Calculated band gaps are given for 8 crystals of space group Imm2 that contain nitrogen. The calculations used optB88-vdW and were run in CP2K. The crystal structures had been relaxed with PBE before these calculations. The mean atomic mass is not a calculated quantity. It follows directly from the chemical formula.

| crystal | mean atomic mass (u) | band gap (eV) |
|---|---|---|
| ZrHf3N4 | 85 | 0.000 |
| WMoN2 | 77 | 0.000 |
| Hf3TiN4 | 80 | 0.000 |
| Zr3Hf3N8 | 66 | 0.775 |
| Zr3Sn3N8 | 53 | 0.943 |
| Zr3Si3N8 | 34 | 0.973 |
| ScAlGaN3 | 31 | 1.687 |
| ScAlInN3 | 38 | 1.876 |

The 3 crystals that contain hafnium have a mean band gap of 0.258 eV. For the others the mean is 1.096 eV. There is a tendency for the mean atomic mass to be lower in crystals whose band gap is larger, with some exceptions. A counterexample is ScAlInN3 against Zr3Si3N8: its band gap is larger (1.876 eV against 0.973 eV), but its mean atomic mass of 38 u is higher than the 34 u of Zr3Si3N8.